The table lists 11 crystals of space group Pmmm. For each, it gives the mean nearest-neighbour distance and Poisson's ratio. The values were calculated with PET-MAD-S 1.6 in UPET.

```
crystal    mean nearest-neighbour distance (Å)  Poisson's ratio
Ag3Pt                                   2.8392             0.37
CsSnI2Br                                3.2584             0.35
CdHg2SnS4                               2.7557             0.35
TiVGe2                                  2.5896             0.33
ZrTi3Si4                                2.6324             0.32
AlInBi2                                 3.0442             0.32
HfVSi2                                  2.6177             0.31
W3GeO8                                  1.9327             0.27
ScInN2                                  2.2595             0.24
Zr2CN                                   2.2976             0.21
Sc3AlN4                                 2.1514             0.18
```

The mean nearest-neighbour distance ranged from 1.9327 Å for W3GeO8 to 3.2584 Å for CsSnI2Br. We saw a tendency in the table. Where the mean nearest-neighbour distance was larger, the Poisson's ratio was mostly higher too. AlInBi2 went against this. Its mean nearest-neighbour distance was larger than that of CdHg2SnS4 (3.0442 Å against 2.7557 Å). Yet its Poisson's ratio was lower: 0.32 against 0.35.